# Crystals of three elements and their computed formation energy, volume per atom and density of states near the Fermi level

The table below lists 16 crystals of three elements together with their formation energy, volume per atom and density of states near the Fermi level, all of which were calculated with PBEsol in VASP.

| crystal | structure | formation energy (eV/atom) | volume per atom (Å³) | DOS within 0.2 eV of the Fermi level (states/eV per atom) |
|---|---|---|---|---|
| KCrCl3 | cubic perovskite | −1.39 | 23.1 | 0.15 |
| ZrTeO | I-4m2 | −1.16 | 21.5 | 0.19 |
| Hf2TaC3 | P-3m1 | −0.95 | 11.7 | 0.23 |
| YAl2Ge2 | P-3m1 | −0.46 | 20.3 | 0.31 |
| AlGaPt | R-3m | −0.74 | 17.2 | 0.38 |
| GaInTe2 | P4/mmm | −0.23 | 27.0 | 0.43 |
| CaMgSi | P-6m2 | −0.26 | 22.8 | 0.49 |
| ThBiSe | P4/nmm | −1.13 | 27.2 | 0.49 |
| HfInPd2 | Heusler | −0.72 | 17.2 | 0.58 |
| TaVC2 | P6_3mc | −0.06 | 12.0 | 0.61 |
| HfCrSb2 | P-3m1 | −0.19 | 21.7 | 0.63 |
| Zr2AgC | P6_3/mmc | −0.50 | 16.8 | 0.81 |
| PtRuS4 | Cmmm | −0.21 | 17.5 | 0.89 |
| RhIr2Mo | P3m1 | −0.12 | 14.2 | 0.90 |
| Ti2TaMo3 | Cmmm | −0.09 | 15.7 | 1.08 |
| FeCoNi2 | Heusler | 0.14 | 10.8 | 1.76 |

FeCoNi2 stands out with a formation energy of 0.14 eV/atom, the highest in the table, while the formation energy of KCrCl3, at −1.39 eV/atom, is the lowest. The table suggests that the formation energy follows the density of states near the Fermi level in the same direction, so that a higher density of states near the Fermi level generally goes along with a higher formation energy. A counterexample is provided by ThBiSe, whose density of states near the Fermi level of 0.49 states/eV per atom is higher than the 0.31 states/eV per atom of YAl2Ge2, while its formation energy (−1.13 eV/atom) is nevertheless lower than the −0.46 eV/atom of YAl2Ge2.